Crystals that contain chlorine: band gap and density

Listed here are 13 crystals that contain chlorine together with their band gap and density. The values come from r2SCAN calculations run in the unnamed code. The column for mean atomic mass needs no calculation, since the formula determines it.

\begin{tabular}{lrrrr}
\hline
crystal & structure & band gap (eV) & mean atomic mass (u) & density (g/cm³) \\
\hline
Li4ClF3 & Pm-3m & 8.5 & 15.03 & 2.36 \\
Li5BrCl4 & I4/mmm & 6.6 & 25.64 & 2.43 \\
Li2BrCl & P-3m1 & 5.9 & 32.31 & 2.88 \\
RbMgCl3 & P6\_3/mmc & 5.9 & 43.22 & 2.69 \\
MgCl2 & Pnnm & 5.7 & 31.74 & 2.43 \\
MgCl2 & rutile & 5.5 & 31.74 & 2.41 \\
Cs2Ca2Br3Cl3 & Pmm2 & 5.4 & 69.20 & 3.34 \\
GaCl2 & Pnna & 4.2 & 46.87 & 2.80 \\
CsPbCl3 & cubic perovskite & 2.5 & 89.29 & 4.05 \\
K2PtCl4 & P4/mmm & 2.2 & 59.30 & 3.38 \\
K4Na4I3ClO2 & Amm2 & 1.9 & 49.75 & 2.77 \\
In2BrCl & Amm2 & 1.3 & 86.25 & 4.60 \\
Ag2BrCl & P4/mmm & 1.2 & 82.77 & 6.03 \\
\hline
\end{tabular}

On the whole, the band gap and the mean atomic mass move in opposite directions: a larger band gap mostly goes with a lower mean atomic mass. For RbMgCl3 and MgCl2 (rutile), the relation is reversed. The band gap of RbMgCl3 is larger (5.9 eV against 5.5 eV), but its mean atomic mass is higher (43.22 u against 31.74 u).